## Computed density of states near the Fermi level, minimum optical phonon frequency and volume per atom of selected crystals of three elements

Calculated values of density of states near the Fermi level, minimum optical phonon frequency and volume per atom for 7 crystals of three elements follow. Method: PBE. Program: SIESTA. Mean atomic mass is taken from the formula, not from the calculations.

```
crystal  structure  DOS within 0.2 eV of the Fermi level (states/eV per atom)  mean atomic mass (u)  min. optical phonon at Γ (cm⁻¹)  volume per atom (Å³)
Cu2GeO4      I-42m                                                       0.52                 37.67                             98.3                 12.40
TiNbSi4       Amm2                                                       0.44                 42.19                            141.9                 14.76
Li2InCu    Heusler                                                       0.31                 48.06                             99.7                 15.61
ZnCuO2       P-6m2                                                       0.52                 40.23                            148.2                 11.46
In4CuAu       I422                                                       0.40                119.97                             55.8                 21.90
CdNiS2         R3m                                                       0.72                 58.81                             49.1                 20.88
SrPtSb       P-6m2                                                       0.49                134.82                             71.3                 27.46
```

A larger volume per atom mostly goes with a lower minimum optical phonon frequency in this table. SrPtSb has a larger volume per atom than CdNiS2 (27.46 Å³ against 20.88 Å³). Its minimum optical phonon frequency is nevertheless higher: 71.3 cm⁻¹ against 49.1 cm⁻¹. For ZnCuO2 the minimum optical phonon frequency is 148.2 cm⁻¹, the highest minimum optical phonon frequency listed. For CdNiS2 it is 49.1 cm⁻¹, the lowest minimum optical phonon frequency listed.